### Calculated mean nearest-neighbour distance and band gap of films that contain gallium

The following 9 films that contain gallium were calculated with PW91 in SIESTA, and the table gives their mean nearest-neighbour distance and band gap.

| crystal | crystal structure | film | mean nearest-neighbour distance (Å) | band gap (eV) |
|---|---|---|---|---|
| V3Ga(010) | Cmmm | 4.2 Å | 2.433 | 0.0 |
| GaInN2(11-20) | – | 8 Å, In at the surface | 1.986 | 0.8 |
| Al2Ga5In3N10(11-20) | – | 8 Å, Al at the surface | 1.934 | 1.1 |
| GaN(001) | – | 8 Å, Ga at the surface | 2.112 | 0.2 |
| GaCu3(0001) | P6_3/mmc | 6.4 Å | 2.613 | 0.0 |
| Ga5In3Bi2N10(11-20) | – | 8 Å, Bi at the surface | 1.999 | 1.5 |
| Sc2Ga5In3N10(11-20) | – | 8 Å, Sc at the surface | 1.981 | 1.4 |
| GaIn2Sb3(010) | Imm2 | 13.8 Å | 2.775 | 0.3 |
| TiGaN2(001) | – | 8 Å, Ti at the surface | 2.112 | 0.0 |

In general, the band gap is smaller where the mean nearest-neighbour distance is larger. The relation is a tendency, not a rule. A counterexample is GaIn2Sb3(010) against TiGaN2(001): its mean nearest-neighbour distance is larger (2.775 Å against 2.112 Å), but its band gap of 0.3 eV is larger than the 0.0 eV of TiGaN2(001).